Crystals that contain nitrogen and their densities

I ran 14 crystals that contain nitrogen through VASP at the PBEsol level. The table gives their densities. The mean atomic mass column comes straight from the formula, not from the calculations. The calculations say nothing about whether each crystal can be made. Some of them exist only on paper.

| crystal | structure | density (g/cm³) | mean atomic mass (u) |
|---|---|---|---|
| HfIn2N3 | Immm | 9.606 | 75.03 |
| Ti2TaN3 | Cm | 8.883 | 53.12 |
| Mn3AgN | P-4m2 | 8.215 | 57.34 |
| HfTi3N4 | Pm-3m | 7.915 | 47.26 |
| ScGaN2 | P4/mmm | 5.658 | 35.67 |
| Sc5AlIn2N8 | P2 | 5.495 | 37.09 |
| In4Br2N3Cl | Cm | 5.342 | 69.66 |
| Ti3C2N | P-3m1 | 5.179 | 30.27 |
| YSc2AlGa4N8 | I-4m2 | 4.858 | 37.30 |
| YAl6GaN8 | C2/m | 4.791 | 27.04 |
| Al2Ga3InP3N3 | P31m | 4.489 | 42.74 |
| CaGeBN | P4/nmm | 4.133 | 34.38 |
| Al5GaN6 | Amm2 | 3.997 | 24.06 |
| SiGeN2O | Cm | 3.748 | 28.95 |

Crystals with a higher mean atomic mass mostly have a higher density as well. It's a tendency, not a rule. In4Br2N3Cl and HfTi3N4 go against this. In4Br2N3Cl has the higher mean atomic mass of the two (69.66 u against 47.26 u), but its density is lower: 5.342 g/cm³ against 7.915 g/cm³. Why is In4Br2N3Cl less dense than HfTi3N4 with heavier atoms? Its atoms take up more room, 21.65 Å³ against 9.92 Å³. Of these crystals, 3 contain titanium. Their mean density is 7.326 g/cm³, against 5.485 g/cm³ for the rest.